# Crystals of space group P-4m2: transverse speed of sound and mean nearest-neighbour distance

This table holds calculated values for 10 crystals of space group P-4m2. It gives their transverse speed of sound and mean nearest-neighbour distance. SevenNet-0 in SevenNet was used. Note on the mean atomic mass: it is taken from the formula. It was not calculated.

\begin{tabular}{lrrr}
\hline
crystal & transverse speed of sound (km/s) & mean atomic mass (u) & mean nearest-neighbour distance (Å) \\
\hline
B2SbAs & 3.009 & 54.6 & 2.15 \\
Ga2SbP & 1.998 & 73.0 & 2.48 \\
Fe3Co2Ni7 & 2.404 & 58.0 & 2.48 \\
ZnCdO2 & 2.150 & 52.4 & 2.07 \\
Ca2FeMoSi2 & 2.647 & 48.0 & 2.62 \\
Nb5VNi2 & 2.210 & 79.1 & 2.55 \\
GaInAs2 & 2.005 & 83.6 & 2.56 \\
Nb5Pt2Mo & 1.987 & 118.8 & 2.65 \\
In2BiAs & 1.234 & 128.4 & 2.78 \\
MgCdSe2 & 1.919 & 73.7 & 2.62 \\
\hline
\end{tabular}

The largest value of the transverse speed of sound is 3.009 km/s, for B2SbAs. The smallest is 1.234 km/s, for In2BiAs. Crystals with a higher mean atomic mass mostly have a lower transverse speed of sound. Fe3Co2Ni7 is an exception. Its mean atomic mass is higher than that of ZnCdO2 (58.0 u against 52.4 u). But its transverse speed of sound is higher: 2.404 km/s against 2.150 km/s.